### Calculated band gap and surface energy for films that contain gallium

What follows is a table of 19 films that contain gallium. For each, the band gap and surface energy come from calculations with PBEsol, carried out in VASP.

| crystal | crystal structure | film | band gap (eV) | surface energy (J/m²) |
|---|---|---|---|---|
| GaAlN2(11-20) | R-3m | 8.8 Å | 0.45 | 2.6 |
| Ga3Os(001) | P4_2/mnm | 13.5 Å | 0.00 | 2.1 |
| GaN(110) | zinc blende | 8.0 Å | 1.54 | 2.0 |
| ScTaAlGa(110) | Pmm2 | 9.4 Å | 0.00 | 1.6 |
| YGa3(0001) | P6_3/mmc | 9.0 Å | 0.00 | 1.2 |
| Al2Ga3AsP4(010) | Cm | 7.8 Å | 1.13 | 0.9 |
| AlGa(010) | Cm | 7.4 Å | 0.00 | 0.9 |
| AlGa2As2P(100) | I-4m2 | 7.9 Å | 1.00 | 0.8 |
| Al3GaInAs5(100) | Imm2 | 6.1 Å | 0.00 | 0.8 |
| Al2GaIn2P5(11-20) | R3m | 4.0 Å | 1.92 | 0.6 |
| GaAlSb2(100) | P-4m2 | 6.5 Å | 0.00 | 0.6 |
| Ga2SbAs(11-20) | R3m | 6.2 Å | 0.00 | 0.6 |
| Ga2O3(100) | C2/m | 11.9 Å | 2.20 | 0.6 |
| AlGa4Sb5(100) | Imm2 | 8.7 Å | 0.56 | 0.6 |
| GaSbP6(11-20) | R3m | 7.3 Å | 0.51 | 0.5 |
| GaCuSe2(110) | I-42d | 9.9 Å | 1.02 | 0.4 |
| GaBi(110) | zinc blende | 11.2 Å | 0.00 | 0.4 |
| GaSbP2(010) | Ima2 | 9.6 Å | 0.52 | 0.4 |
| GaInTe5(100) | I-4 | 11.9 Å | 0.97 | 0.2 |

Knowing the band gap of a crystal here tells us little about its surface energy.